Computed density, band gap and volume per atom of crystals of space group P-1

The table below lists the density, band gap and volume per atom of 9 crystals of space group P-1. All values were calculated with r2SCAN in the unnamed plane-wave code.

```
crystal     density (g/cm³)  band gap (eV)  volume per atom (Å³)
ZrTa8Nb              14.659            0.0                18.484
ZrHfTi2Si4            6.162            0.0                16.093
Zn2CuAs2O8            5.032            1.6                11.985
Sr2SeSO6              4.311            4.0                14.724
Si4GeC                3.247            0.7                16.788
TaNb2WO8              8.116            0.0                11.571
MgMnW2O8              7.119            1.7                11.175
TiTa8NbMo2           14.062            0.0                17.518
Ni2BC                 6.928            0.0                 8.402
```

ZrTa8Nb had the largest volume per atom of all the crystals, 18.484 Å³, whereas the volume per atom of Ni2BC was the smallest, 8.402 Å³. Sorting the crystals by band gap did not bring them into any recognisable order of volume per atom. Splitting the table into the 4 crystals that contain oxygen and the rest gave a mean volume per atom of 12.364 Å³ for the first group and 15.457 Å³ for the second.